# Calculation record: mean nearest-neighbour distance and density of crystals that contain nitrogen

Calculations with SCAN in VASP gave the mean nearest-neighbour distance and density of 20 crystals that contain nitrogen, which the table reports. The calculations do not determine the mean atomic mass, which the formula gives.

| crystal | structure | mean nearest-neighbour distance (Å) | mean atomic mass (u) | density (g/cm³) |
|---|---|---|---|---|
| NaCNO | R3m | 1.4963 | 16.25 | 2.00 |
| AlN | zinc blende | 1.8896 | 20.49 | 3.28 |
| ScAlN2 | P-4m2 | 1.9663 | 24.99 | 3.36 |
| BN | wurtzite | 1.5595 | 12.41 | 3.50 |
| ScGaN2 | P-4m2 | 2.0104 | 35.67 | 4.58 |
| TiN | P6_3/mmc | 2.0194 | 30.94 | 4.61 |
| Y3Al3Ga2N8 | Pm | 1.9589 | 37.45 | 4.73 |
| BaHfN2O8 | P-3m1 | 1.5423 | 39.32 | 4.93 |
| GaSbN2 | P3m1 | 2.0141 | 54.87 | 5.60 |
| ScIn3N4 | P-43m | 2.1262 | 55.68 | 6.06 |
| InBSbN | R3m | 1.8892 | 65.35 | 6.29 |
| InBN2 | P-4m2 | 1.7810 | 38.41 | 6.40 |
| BaSnN3 | cubic perovskite | 2.3025 | 59.61 | 6.43 |
| Zr3Mo2N5 | R-3m | 2.2288 | 53.56 | 7.95 |
| Zr2HfTiN2 | Amm2 | 2.1778 | 72.80 | 8.13 |
| TaNb4VN6 | P-6 | 2.0687 | 57.30 | 8.63 |
| Zr2Hf3N5 | R-3m | 2.2413 | 78.80 | 11.25 |
| Ti2NbW3N6 | P3m1 | 2.1568 | 68.68 | 11.40 |
| Hf4TiN5 | C2/m | 2.1936 | 83.19 | 12.50 |
| Hf3TaN4 | P4/mmm | 2.2096 | 96.56 | 14.40 |

In the table, the density of Hf3TaN4 (14.40 g/cm³) is the highest, and that of NaCNO (2.00 g/cm³) the lowest. As a tendency, the crystals with the higher mean atomic masses also have the higher densities.

The tendency does not hold for GaSbN2 compared with InBN2. Although the mean atomic mass of GaSbN2 is higher, at 54.87 u against 38.41 u, its density of 5.60 g/cm³ is lower than the 6.40 g/cm³ of InBN2. The comparison of GaSbN2 and InBN2 is decided by volume per atom. The atoms of GaSbN2 take up 16.3 Å³ each, those of InBN2 10.0 Å³. Dividing the mean atomic mass by these volumes gives GaSbN2 the lower density, although its atoms are heavier. For the 5 crystals that contain hafnium, the mean density is 10.24 g/cm³. The remaining entries average 5.65 g/cm³.